The table lists the band gap, lattice parameter a and density of 10 crystals of space group I-4 that contain nitrogen, calculated with PBE in CP2K.

```
crystal	band gap (eV)	a (Å)	density (g/cm³)
HfSi4GeN8	2.36	6.770	5.16
SiGe5N8	1.87	6.852	5.25
Hf5GeN8	1.80	7.420	9.83
HfGe5N8	1.15	7.047	6.24
Ge5SnN8	1.01	7.002	5.69
ZnSi2GeN4	0.00	4.762	4.49
ZrSiGe2N4	0.00	5.092	4.55
SiGe2PbN4	0.00	5.375	6.49
SiGe2SnN4	0.00	5.195	4.99
TiSiGe2N4	0.00	5.006	4.24
```

Crystals with a higher density mostly have a larger lattice parameter a as well. Compare SiGe2PbN4 and SiGe5N8: the density of SiGe2PbN4 is higher (6.49 g/cm³ against 5.25 g/cm³), but its lattice parameter a is smaller (5.375 Å against 6.852 Å). Of the crystals, 7 contain silicon. Their mean lattice parameter a is 5.579 Å, against 7.156 Å for the others.